The distance to the site's neighbours and maximum gap near the Fermi level in this table rest on calculations with r2SCAN in the unnamed plane-wave code and cover 8 selenium-doped crystals.

| crystal | crystal structure | defect | mean distance to neighbours (Å) | max. gap near the Fermi level (eV) |
|---|---|---|---|---|
| BeO | P4_2/mnm | Se-doped, cell of 32 atoms | 2.0263 | 5.8 |
| Al3Ga2InN6 | Pm | Se-doped, cell of 24 atoms | 2.3718 | 1.0 |
| GaAgO2 | Pna2_1 | Se-doped, cell of 32 atoms | 2.3730 | 0.2 |
| AgBC4N4 | P-43m | Se-doped, cell of 40 atoms | 1.6865 | 2.5 |
| KNbO3 | P4mm | Se-doped, cell of 40 atoms | 2.4182 | 1.0 |
| CaSiO3 | cubic perovskite | Se-doped, cell of 40 atoms | 2.1758 | 3.1 |
| AlAgO2 | R-3m | Se-doped, cell of 52 atoms | 2.3483 | 1.7 |
| Mg2PN3 | Cmc2_1 | Se-doped, cell of 36 atoms | 2.2281 | 2.6 |

Of all entries, Se-doped BeO has the largest maximum gap near the Fermi level (5.8 eV) and Se-doped GaAgO2 the smallest maximum gap near the Fermi level (0.2 eV). The table shows a tendency for the distance to the site's neighbours to be smaller when the maximum gap near the Fermi level is larger. Se-doped CaSiO3 runs against this trend. Its maximum gap near the Fermi level is larger than that of Se-doped AgBC4N4 (3.1 eV against 2.5 eV), yet its distance to the site's neighbours is larger (2.1758 Å against 1.6865 Å).